Here are the minimum direct gaps I calculated for 12 crystals that contain aluminium, using r2SCAN as implemented in VASP 6.6.1. The geometries come from an earlier relaxation with PBEsol, not from these calculations. Unlike the other columns, the mean atomic mass was not calculated but simply taken from the formula.

```
crystal	structure	mean atomic mass (u)	minimum direct gap (eV)
AlIn2As3	P3m1	80.23	0.66
AlIn2N3	I-4m2	49.77	0.89
Al12BiSb2As3P6	P1	49.45	0.96
AlIn2BN4	Cm	40.43	1.03
AlIn2N3	Cmc2_1	49.77	1.39
Al2In3P5	I-4m2	55.33	1.67
Sc2AlIn2N5	R3m	41.66	2.03
Al7InP8	R3m	34.47	2.48
KTi2AlO6	Amm2	25.78	3.61
Al2GaBN4	I-42m	23.82	3.62
LuAlGa2O6	R3	43.74	4.50
Al2O3	Pbcn	20.39	6.36
```

Al2O3 comes out with the largest minimum direct gap in the table (6.36 eV), and AlIn2As3 with the smallest minimum direct gap (0.66 eV). The mean atomic mass tends to move opposite to the minimum direct gap, in the sense that crystals whose minimum direct gap is larger mostly have a lower mean atomic mass. Not every pair fits, though. Al2In3P5 has a minimum direct gap of 1.67 eV and Al12BiSb2As3P6 one of 0.96 eV, so Al2In3P5 is the one with the larger minimum direct gap, and still its mean atomic mass of 55.33 u is higher than the 49.45 u of Al12BiSb2As3P6. The 3 crystals that contain oxygen have a mean minimum direct gap of 4.82 eV, while the others average 1.64 eV.